Status of the minimum optical phonon frequency, volume per atom and density calculations for crystals of space group P6_3mc

Below are the minimum optical phonon frequency, volume per atom and density for 11 crystals of space group P6_3mc. I obtained every value from MACE-MPA-0 calculations run in MACE.

```
crystal     min. optical phonon at Γ (cm⁻¹)  volume per atom (Å³)  density (g/cm³)
MgIn2SbP                               23.8                  26.9             5.03
HfSiC2                                 28.4                  13.5             7.11
ZnS                                    32.2                  20.2             4.00
Ge3Sn                                  42.5                  26.3             5.31
AlIn2N3                                53.9                  14.2             5.80
SnC                                    58.0                  16.1             6.72
Ti2Cr2AlN3                             58.9                  10.4             5.35
AlGa2N3                                75.8                  11.4             5.08
GeC                                   108.5                  12.4             5.67
VAlC2                                 123.8                  11.8             3.59
SiC                                   186.3                  10.6             3.15
```

I find the highest minimum optical phonon frequency for SiC, at 186.3 cm⁻¹, and the lowest minimum optical phonon frequency for MgIn2SbP, at 23.8 cm⁻¹. On the whole, a lower minimum optical phonon frequency is mostly found in the crystals whose volume per atom is larger.

The trend does not hold for VAlC2 and Ti2Cr2AlN3. Although the volume per atom of VAlC2 is larger (11.8 Å³ compared with 10.4 Å³), its minimum optical phonon frequency of 123.8 cm⁻¹ is higher than the 58.9 cm⁻¹ of Ti2Cr2AlN3. Ge3Sn and HfSiC2 break the tendency as well. In my results Ge3Sn has the larger volume per atom, 26.3 Å³ against 13.5 Å³ for HfSiC2, while its minimum optical phonon frequency of 42.5 cm⁻¹ is higher than the 28.4 cm⁻¹ I obtained for HfSiC2.